**On the surface energy and mean nearest-neighbour distance of films that contain aluminium**

The table below lists the surface energy and mean nearest-neighbour distance of 15 films that contain aluminium, all calculated at the MACE-MPA-0+D3(BJ) level with MACE.

```
crystal             crystal structure    film  surface energy (J/m²)  mean nearest-neighbour distance (Å)
AlInAs2(11-20)                   P3m1   4.1 Å                   0.65                                 2.47
AlP(11-20)                   wurtzite   7.7 Å                   1.02                                 2.31
Al3As2P(010)                     Imm2   6.0 Å                   0.89                                 2.38
ScAlN2(11-20)                    R-3m   7.6 Å                   3.13                                 2.02
AlInCu2O4(10-10)                P-3m1  13.3 Å                   0.70                                 1.90
GaAlAs2(11-20)                   P3m1   6.1 Å                   0.79                                 2.43
AlAs(11-20)                  wurtzite  12.0 Å                   0.83                                 2.43
TaAlO4(100)                      C2/m  17.4 Å                   1.62                                 1.87
Al3Sb2As(11-20)                  P3m1   6.4 Å                   0.71                                 2.53
GaAlN2(11-20)                    P3m1   4.7 Å                   2.31                                 1.85
Al3SbAsP(010)                      Cm   6.1 Å                   0.84                                 2.39
Al2Ga3As5(11-20)                  R3m   6.1 Å                   0.86                                 2.43
AlSb(110)                 zinc blende  13.1 Å                   0.74                                 2.65
Al2O3(0001)                      R-3c   4.4 Å                   2.16                                 1.74
Al2Ga2InSb5(11-20)                R3m   8.9 Å                   0.64                                 2.66
```

The surface energy and the mean nearest-neighbour distance broadly move in opposite directions: where the one is higher, the other is usually smaller. The tendency does not hold for Al2Ga3As5(11-20) and AlInCu2O4(10-10). Although the surface energy of Al2Ga3As5(11-20) is higher (0.86 J/m² as against 0.70 J/m²), its mean nearest-neighbour distance of 2.43 Å is larger than the 1.90 Å of AlInCu2O4(10-10). With surface energies of 0.70 J/m² and 0.71 J/m², AlInCu2O4(10-10) and Al3Sb2As(11-20) are hardly distinguishable in this respect, yet the mean nearest-neighbour distance is 1.90 Å for the one and 2.53 Å for the other. Of the crystals in the table, Al2Ga2InSb5(11-20) has the largest mean nearest-neighbour distance, at 2.66 Å, and Al2O3(0001) the smallest, at 1.74 Å.